**Outward shift of the neighbours and maximum atomic spin moment across a set of point defects in crystals that contain hydrogen**

This table collects calculated values for 11 point defects in crystals that contain hydrogen. The properties shown are outward shift of the neighbours and maximum atomic spin moment, and every value comes from PBEsol calculations in GPAW 26.7.0.

```
crystal,crystal structure,defect,mean outward shift of neighbours (Å),max. spin moment of an atom (μB)
Cs2HF,R-3m,"H vacancy, cell of 27 atoms",0.1,0.01
K3ZnH5,I4/mcm,"Zn vacancy, cell of 35 atoms",-0.6,0.02
RbH,I4/mmm,"Rb vacancy, −2% biaxial strain in the (001) plane, cell of 31 atoms",0.2,0.02
NaH,I4/mmm,"Na vacancy, +0.5% biaxial strain in the (001) plane, cell of 31 atoms",0.2,0.03
BaHCl,P4/nmm,"H vacancy, cell of 23 atoms",0.0,0.03
Sr3CaHF7,Amm2,"F vacancy (site 4 of 5), cell of 23 atoms",0.0,0.03
Sr2H2BrCl,P4mm,"H vacancy, cell of 23 atoms",0.0,0.04
NaBH4,P4_2/nmc,"H vacancy, cell of 23 atoms",0.1,0.13
LiAlH4,Cmm2,"Al vacancy, +0.75% biaxial strain in the (110) plane, cell of 47 atoms",-0.7,0.16
LiHS,Pmc2_1,"H vacancy (site 1 of 2), cell of 23 atoms",0.3,0.35
SrTiCuH6,F-43m,"Cu vacancy, cell of 35 atoms",0.1,0.55
```

If we compare the maximum atomic spin moment with the outward shift of the neighbours, no clear pattern appears. Knowing one of them here does not tell us much about the other. The maximum atomic spin moment spans a range from 0.01 μB for the H vacancy in Cs2HF up to 0.55 μB for the Cu vacancy in SrTiCuH6. These are the smallest and largest values in the table.